This table holds calculated values of the volume per atom, formation energy, maximum zone-centre phonon frequency without LO shift and minimum optical phonon frequency for 9 crystals that contain nickel. The calculations were done in UPET at the PET-OMat-S level.

```
crystal,volume per atom (Å³),formation energy (eV/atom),"max. phonon at Γ, no LO shift (cm⁻¹)",min. optical phonon at Γ (cm⁻¹)
Fe2NiRuB2 (Fmm2),9.65,-0.1626,509.3,-115
Mn2Fe2Ni (Fmm2),11.28,0.0367,295.1,48
MnCoNi5Pt (Pmmm),11.73,-0.0712,262.9,113
CoNiPtRu (Pmm2),12.75,0.0456,234.9,94
NiMo (P4/nmm),13.35,0.0690,225.7,37
FeNiGe2 (Pmn2_1),13.42,-0.1734,288.4,107
Ni2CuAu3Sn2 (Amm2),17.21,-0.0090,250.4,43
Ni2Bi3 (P-3m1),23.11,0.1502,147.0,56
CdNiBi8 (C222),30.12,0.0919,136.3,22
```

Among these crystals, CdNiBi8 has the largest volume per atom, at 30.12 Å³, and Fe2NiRuB2 the smallest volume per atom, at 9.65 Å³. There is a general tendency for the volume per atom to be smaller in crystals whose maximum zone-centre phonon frequency without LO shift is higher. An exception appears with FeNiGe2 and CoNiPtRu. The volume per atom of FeNiGe2 is larger (13.42 Å³, against 12.75 Å³ for CoNiPtRu), even though FeNiGe2 has the higher maximum zone-centre phonon frequency without LO shift (288.4 cm⁻¹, against 234.9 cm⁻¹). If we separate out the 3 crystals that contain iron, their volume per atom averages 11.45 Å³. For the rest, the average is 18.05 Å³.

The negative values in the phonon table should not be read literally. They represent imaginary frequencies, which signal that this form of the structure is not stable. These calculations are silent on whether the crystals can be made in practice. Several of them may exist only on paper.